For 9 crystals of three elements, the band gaps were calculated with MN12-SX in VASP and are given in the table. Structures had been relaxed with r2SCAN before these calculations. Unlike the other columns, the mean atomic mass needs no calculation beyond the formula.

| crystal | mean atomic mass (u) | band gap (eV) |
|---|---|---|
| Hf4CN (Cmmm) | 123.33 | 0.00 |
| LaAgO2 (R-3m) | 69.69 | 3.97 |
| Zn3HgS4 (P3m1) | 65.62 | 1.76 |
| TaZn2N3 (Cmc2_1) | 58.96 | 3.57 |
| NiSiGe (half-Heusler) | 53.14 | 0.00 |
| GaAgO2 (R-3m) | 52.40 | 2.09 |
| AlAgO2 (R-3m) | 41.71 | 2.97 |
| AlGaS2 (I4/mcm) | 40.21 | 1.22 |
| CaAl2C2 (P-3m1) | 23.61 | 1.72 |

No clear link between mean atomic mass and band gap appears here. The mean atomic mass hardly separates NiSiGe (53.14 u) from GaAgO2 (52.40 u). Their band gap does: 0.00 eV against 2.09 eV.